## Electron affinity, minimum direct gap and ionisation energy in a set of films that contain cadmium

Using VASP 6.6.1 with r2SCAN, we calculated the electron affinity, minimum direct gap and ionisation energy for 13 films that contain cadmium. The table shows what came out. The calculations start from structures that had already been relaxed with PBEsol.

| crystal | crystal structure | film | electron affinity (eV) | minimum direct gap (eV) | ionisation energy (eV) |
|---|---|---|---|---|---|
| CdO(11-20) | wurtzite | 9.1 Å | 5.194 | 0.88 | 6.07 |
| CdPb3Te4(100) | C2/m | 21.9 Å | 3.448 | 0.93 | 4.25 |
| MgCdS2(110) | P4/mmm | 15.9 Å | 4.223 | 1.75 | 5.01 |
| Cd2AsCl(11-20) | P3m1 | 6.6 Å | 4.128 | 1.32 | 5.44 |
| CdCu2SiTe4(100) | I-42m | 15.2 Å | 4.666 | 0.90 | 5.42 |
| CdGeN2(010) | – | 14 Å, Cd at the surface | 4.627 | 1.44 | 6.00 |
| Zn3CdHgS5(11-20) | R3m | 5.9 Å | 3.952 | 2.16 | 6.12 |
| Mg2CdO3(100) | C2/m | 19.8 Å | 2.539 | 2.62 | 4.82 |
| CdTe(110) | zinc blende | 11.4 Å | 3.666 | 1.80 | 5.47 |
| Zn5Cd3Hg2O10(11-20) | – | 8 Å, Hg at the surface | 4.912 | 1.39 | 6.30 |
| MgCd3S4(010) | P2_1/m | 9.5 Å | 4.689 | 0.48 | 5.04 |
| Li2CdSiO4(100) | C2/m | 9.6 Å | 0.571 | 2.68 | 3.09 |
| CdPbSe2(100) | Pmn2_1 | 4.0 Å | 3.983 | 1.35 | 5.33 |

Crystals with a larger minimum direct gap mostly have a smaller electron affinity. Not every pair fits. MgCdS2(110) has a minimum direct gap of 1.75 eV and CdPb3Te4(100) one of 0.93 eV, so the minimum direct gap of MgCdS2(110) is larger, but the electron affinity of MgCdS2(110) is larger: 4.223 eV, compared with 3.448 eV for CdPb3Te4(100). The minimum direct gap spans from 0.48 eV for MgCd3S4(010) to 2.68 eV for Li2CdSiO4(100).